Using r2SCAN as implemented in VASP 6.6.1, we computed the mean nearest-neighbour distance and surface energy of 11 films that contain gold. The table below summarizes these values.

| crystal | crystal structure | film | mean nearest-neighbour distance (Å) | surface energy (J/m²) |
|---|---|---|---|---|
| Au2O3(010) | Fdd2 | 12.8 Å | 1.978 | 1.4 |
| GaAu(001) | Pnma | 6.3 Å | 2.582 | 0.9 |
| CuAuSnBi(11-20) | P3m1 | 4.4 Å | 2.588 | 0.5 |
| ScAuSi(11-20) | P-6m2 | 8.4 Å | 2.589 | 1.6 |
| MgAl2AgAu2(10-10) | P-3m1 | 3.9 Å | 2.592 | 1.2 |
| Ga2InAu2(0001) | P6_3/mmc | 12.8 Å | 2.627 | 0.8 |
| In4Au(110) | Ccce | 11.3 Å | 2.804 | 0.5 |
| AgAu3Pd2(100) | C2/m | 9.3 Å | 2.819 | 1.1 |
| YAuSn(110) | half-Heusler | 9.4 Å | 2.842 | 1.3 |
| Zr5HfAgAu2(100) | Fmm2 | 6.9 Å | 2.857 | 1.8 |
| LuAu(110) | CsCl type | 7.4 Å | 2.963 | 1.2 |

No clear connection between the surface energy and the mean nearest-neighbour distance emerges from these values.